For 12 crystals that contain antimony, the density and mean nearest-neighbour distance were computed with PBE in VASP, and the results appear in the table. Unlike the other columns, the mean atomic mass required no calculation beyond the formula.

| crystal | density (g/cm³) | mean nearest-neighbour distance (Å) | mean atomic mass (u) |
|---|---|---|---|
| Ca2Li2SbAs (Pmm2) | 3.371 | 2.7491 | 48.45 |
| B4BiSbAs2 (P-42m) | 6.531 | 2.1765 | 65.48 |
| Ca4SbPO (I4mm) | 3.217 | 2.5961 | 47.01 |
| ZnGeSb2 (I-42d) | 5.354 | 2.6704 | 95.38 |
| Al2SbP (R-3m) | 4.314 | 2.6357 | 51.67 |
| GaSb (P4/nmm) | 6.155 | 2.8392 | 95.74 |
| SrPd2SbAs (I4mm) | 7.384 | 2.7643 | 99.43 |
| Al2Ga3InSb4As2 (Cm) | 4.860 | 2.5937 | 84.57 |
| AlSbO3 (cubic perovskite) | 6.175 | 2.0325 | 39.35 |
| AlGa2In2Sb5 (R3m) | 5.111 | 2.7394 | 100.49 |
| Ga3InSb3As (R3m) | 5.293 | 2.6281 | 95.52 |
| B2SbP (P-4m2) | 4.887 | 2.0810 | 43.59 |

No crystal in the table exceeded the mean nearest-neighbour distance of GaSb, which came to 2.8392 Å, and none fell below the 2.0325 Å of AlSbO3. Broadly, the crystals with the larger mean nearest-neighbour distances were also those with the higher mean atomic masses.

A counterexample came from Ca2Li2SbAs and Ga3InSb3As: with 2.7491 Å the mean nearest-neighbour distance of Ca2Li2SbAs was larger than the 2.6281 Å of Ga3InSb3As, but its mean atomic mass of 48.45 u was lower than 95.52 u. The mean nearest-neighbour distance hardly separated Ca4SbPO from Ga3InSb3As (2.5961 Å against 2.6281 Å). The mean atomic mass did, at 47.01 u against 95.52 u.